Each row gives effective hole mass and minimum direct gap for one of 11 single layers. The numbers were calculated with GLLB-SC, using GPAW. Structure relaxation was done separately, with PBE+D3(BJ).

| crystal | hole mass (mₑ) | minimum direct gap (eV) |
|---|---|---|
| GaS | 4.091 | 4.410 |
| Ti2CO2 | 2.621 | 2.179 |
| CaClF | 1.779 | 7.026 |
| Zr2PtSnS8 | 0.586 | 1.904 |
| PtSnSeS3 | 0.567 | 2.408 |
| W2MoTeS5 | 0.530 | 2.368 |
| W2Se3S | 0.445 | 2.292 |
| WS2 | 0.411 | 2.579 |
| GeSn3Se4S4 | 0.384 | 1.152 |
| ZrHfS4 | 0.305 | 2.271 |
| HfS2 | 0.297 | 3.262 |

GaS has the largest effective hole mass here (4.091 mₑ). HfS2 has the smallest (0.297 mₑ). Knowing the effective hole mass tells little about the minimum direct gap here.